# Calculated maximum atomic spin moment and formation energy of crystals that contain tantalum

For 9 crystals that contain tantalum, the maximum atomic spin moment and formation energy were calculated with PBE, using the unnamed code. The table collects the results. The mean atomic mass in the table follows from the formula alone and needs no calculation.

```
crystal	mean atomic mass (u)	max. spin moment of an atom (μB)	formation energy (eV/atom)
TiTaNbCo9 (Amm2)	71	0.87	-0.2157
TaVO4 (P-4m2)	49	1.52	-2.4292
TaCo8NiMo2 (Pmm2)	75	0.41	-0.0954
TiTaO4 (P2_1/c)	49	0.50	-2.8464
Ti3TaO8 (P2/m)	38	0.25	-2.9457
Ta2VMoO8 (Cm)	53	1.53	-2.3505
Ce2TaPO8 (Cm)	52	0.89	-2.7572
Ti2TaVO8 (P1)	38	1.32	-2.7960
Ta4Co7Ge6 (Im-3m)	92	0.65	-0.2783
```

Of all entries, Ta2VMoO8 shows the largest maximum atomic spin moment and Ti3TaO8 the smallest maximum atomic spin moment. In this table, the maximum atomic spin moment and the formation energy show no clear relation. The 3 crystals that contain vanadium have a mean maximum atomic spin moment of 1.46 μB, the others one of 0.59 μB.